For 8 films with (11-20) faces, the work function, mean nearest-neighbour distance, surface energy and density of states near the Fermi level were calculated with PBE using Quantum ESPRESSO 7.5, and the results are collected in the following table.

```
crystal,crystal structure,film,work function (eV),mean nearest-neighbour distance (Å),surface energy (J/m²),DOS within 0.2 eV of the Fermi level (states/eV per atom)
Ag2F(11-20),CdI2 type,4.6 Å,4.4,2.44,0.6,0.24
InAgAu3(11-20),P3m1,9.2 Å,4.6,2.79,0.6,0.37
CaSi2(11-20),CdI2 type,3.9 Å,4.2,2.64,0.8,0.41
Ti2PBr(11-20),P-6m2,6.7 Å,3.8,2.45,0.9,0.87
AlWN2(11-20),P3m1,7.5 Å,3.6,1.89,1.3,0.17
PtRh(11-20),R-3m,9.7 Å,5.0,2.67,2.1,1.91
Hf3N2(11-20),R3m,9.6 Å,3.5,2.15,2.2,0.61
Nb2C(11-20),CdI2 type,4.7 Å,3.4,2.10,2.9,0.87
```

In these crystals, a larger work function generally goes along with a larger mean nearest-neighbour distance. The trend does not hold for every pair. For Ag2F(11-20) the work function is 4.4 eV, larger than the 4.2 eV of CaSi2(11-20), but the mean nearest-neighbour distance of Ag2F(11-20) is 2.44 Å, which is smaller than the 2.64 Å found for CaSi2(11-20). Of the crystals listed, InAgAu3(11-20) has the largest mean nearest-neighbour distance (2.79 Å), while the smallest mean nearest-neighbour distance belongs to AlWN2(11-20) (1.89 Å).